The table lists bulk modulus, longitudinal speed of sound and density for 17 crystals of three elements. All values were calculated with PET-OMat-S in UPET.

```
crystal	bulk modulus (GPa)	longitudinal speed of sound (km/s)	density (g/cm³)
LiAuI2 (R3m)	21.4	2.3	5.6
Hg5Te2S3 (R3m)	40.0	2.8	7.3
Si3Ge5Pb2 (Cm)	52.3	4.1	5.5
ZnIn2S4 (P-42m)	40.7	4.2	4.1
MnCd3S4 (Amm2)	54.3	4.2	4.3
Al5Sb3As2 (I-4m2)	55.0	5.0	3.9
V2Cd2O7 (C2/m)	80.7	5.1	4.4
MnFeCo (Cmme)	132.6	5.4	8.2
Ir3WO8 (P2/m)	253.9	5.9	10.9
Si4GeSn (Pmma)	70.4	6.0	3.6
YMn2Al3 (P6/mmm)	98.7	6.2	4.5
LiNbO3 (R3c)	105.7	6.3	4.4
Hf2VC3 (P2_1/m)	244.5	6.6	10.8
Fe3GeC (Pm-3m)	208.4	6.7	8.1
HfTi7Si8 (Cm)	145.3	7.3	5.0
TiMoN2 (Cc)	268.8	8.2	7.1
Al3PN2 (I-4m2)	139.6	9.1	2.9
```

Crystals with a higher bulk modulus mostly have a higher longitudinal speed of sound as well. The trend is not strict. Take Ir3WO8 and Al3PN2. Ir3WO8 has the higher bulk modulus, 253.9 GPa against 139.6 GPa. But its longitudinal speed of sound is lower, 5.9 km/s against 9.1 km/s.

Group the crystals by whether they contain sulfur. There are 3 that do, with a mean longitudinal speed of sound of 3.7 km/s. The others have a mean of 6.0 km/s. Al3PN2 has the highest longitudinal speed of sound in the table, at 9.1 km/s. LiAuI2 has the lowest longitudinal speed of sound, at 2.3 km/s.